We report the volume per atom and density of 10 crystals that contain carbon, calculated at the PET-OMAD-S level with UPET 0.3.1. Unlike the other columns, the mean atomic mass follows from the composition.

| crystal | volume per atom (Å³) | mean atomic mass (u) | density (g/cm³) |
|---|---|---|---|
| Ge7Pb3C2 (Cm) | 22.4 | 96.17 | 7.1 |
| SiSn6C5 (Cm) | 18.1 | 66.70 | 6.1 |
| Si8GeC (Imm2) | 18.0 | 30.93 | 2.9 |
| NbWC (Pmn2_1) | 12.9 | 96.25 | 12.4 |
| Zr4HfCN4 (R-3m) | 11.9 | 61.14 | 8.5 |
| Hf2TaNbC4 (P4mm) | 11.6 | 84.86 | 12.2 |
| TaSiC2 (Pmm2) | 11.4 | 58.26 | 8.5 |
| HfTaWC3 (P3m1) | 11.1 | 96.55 | 14.5 |
| Ta3NbC4 (Pm-3m) | 11.0 | 85.47 | 13.0 |
| HfTaVC3 (P-3m1) | 10.6 | 74.40 | 11.7 |

Ge7Pb3C2 shows the largest volume per atom in the table, at 22.4 Å³, while HfTaVC3 shows the smallest, at 10.6 Å³. Crystals with a larger volume per atom tend to have a lower density. The trend does not hold for NbWC and TaSiC2. Although NbWC has the larger volume per atom (12.9 Å³ versus 11.4 Å³), its density of 12.4 g/cm³ is higher than the 8.5 g/cm³ of TaSiC2. Comparing NbWC and TaSiC2, the larger volume per atom of NbWC is more than offset by its heavier atoms: the mean atomic mass is 96.25 u against 58.26 u. This is why NbWC is denser. Likewise, Ge7Pb3C2 combines a larger volume per atom than Si8GeC (22.4 Å³ compared with 18.0 Å³) with a density that is higher (7.1 g/cm³ compared with 2.9 g/cm³). What makes Ge7Pb3C2 denser than Si8GeC, even with more volume per atom, is the mean atomic mass of its atoms, 96.17 u compared with 30.93 u. For the 5 crystals that contain tantalum, the volume per atom averages 11.1 Å³. The other crystals average 16.7 Å³.

Some of the crystals considered here exist only on paper, and calculations like these cannot show whether all of them can be made.